## Calculated distance to the site's neighbours and change in volume per atom for point defects in crystals that contain ruthenium

The following 14 point defects in crystals that contain ruthenium were calculated with PET-MAD-S 1.6 in UPET, and the table reports their distance to the site's neighbours and change in volume per atom.

<table>
<tr><th>crystal</th><th>crystal structure</th><th>defect</th><th>mean distance to neighbours (Å)</th><th>change in volume (%)</th></tr>
<tr><td>MgRuSn4</td><td>I4/mcm</td><td>Zn-doped, cell of 24 atoms</td><td>2.926</td><td>−0.758</td></tr>
<tr><td>Al2Ru</td><td>I4/mmm</td><td>Cd-doped, cell of 48 atoms</td><td>2.844</td><td>0.899</td></tr>
<tr><td>Al3Ru2</td><td>I4/mmm</td><td>Ga-doped, cell of 45 atoms</td><td>2.776</td><td>0.032</td></tr>
<tr><td>Ti2TaNbRu4</td><td>P4/mmm</td><td>25% Hf</td><td>2.760</td><td>2.039</td></tr>
<tr><td>Rh2Ru5</td><td>C2/m</td><td>Au-doped, cell of 35 atoms</td><td>2.740</td><td>0.766</td></tr>
<tr><td>CuRu3</td><td>P-6m2</td><td>11.1% Ag</td><td>2.715</td><td>1.090</td></tr>
<tr><td>TiRuSi</td><td>Pnma</td><td>25% Al</td><td>2.635</td><td>1.753</td></tr>
<tr><td>NbAlRu2</td><td>Heusler</td><td>Si-doped, cell of 32 atoms</td><td>2.632</td><td>−0.315</td></tr>
<tr><td>AlRu</td><td>CsCl type</td><td>25% Nb</td><td>2.626</td><td>5.253</td></tr>
<tr><td>TiAlRu2</td><td>Heusler</td><td>Si-doped, cell of 32 atoms</td><td>2.574</td><td>−0.674</td></tr>
<tr><td>ThRu2Ge2</td><td>I4/mmm</td><td>As-doped, cell of 25 atoms</td><td>2.451</td><td>−0.089</td></tr>
<tr><td>RuP2</td><td>Pnnm</td><td>12.5% Ge</td><td>2.442</td><td>1.959</td></tr>
<tr><td>Al4CoRu</td><td>R-3m</td><td>6.25% Ge</td><td>2.364</td><td>−0.381</td></tr>
<tr><td>Ru3WO8</td><td>R-3</td><td>12.5% F</td><td>2.107</td><td>1.889</td></tr>
</table>

Of all entries, AlRu with 25% Nb shows the largest change in volume per atom (5.253 %). At the other end stands Zn-doped MgRuSn4, with −0.758 %. No clear relation between the distance to the site's neighbours and the change in volume per atom is apparent in this table. With distances to the site's neighbours of 2.635 Å and 2.626 Å, TiRuSi with 25% Al and AlRu with 25% Nb are nearly alike in this respect, but their changes in volume per atom, 1.753 % and 5.253 %, are clearly apart.